For 9 crystals that contain nickel, the density and mean nearest-neighbour distance were calculated with CHGNet 0.3.0 using the chgnet package, and the results are collected below.

```
crystal       structure  density (g/cm³)  mean nearest-neighbour distance (Å)
YNi2Ge2          I4/mmm              7.2                               2.5140
MgNiBi     half-Heusler              7.9                               2.7132
NiW              P4/mmm             15.2                               2.6349
Y3Ni13B2         P6/mmm              7.6                               2.3267
GeNi2O4          spinel              5.8                               1.8829
NiSi2          fluorite              4.9                               2.3366
NiCuSe2S2          P2/m              5.5                               2.3049
ScNi5            P6/mmm              7.3                               2.4384
NiPt               C2/m             15.8                               2.5714
```

The mean nearest-neighbour distance is largest for MgNiBi, at 2.7132 Å, and smallest for GeNi2O4, at 1.8829 Å. The density is usually higher where the mean nearest-neighbour distance is larger. YNi2Ge2 runs against this trend: its mean nearest-neighbour distance is larger than that of Y3Ni13B2 (2.5140 Å against 2.3267 Å), yet its density is lower (7.2 g/cm³ against 7.6 g/cm³).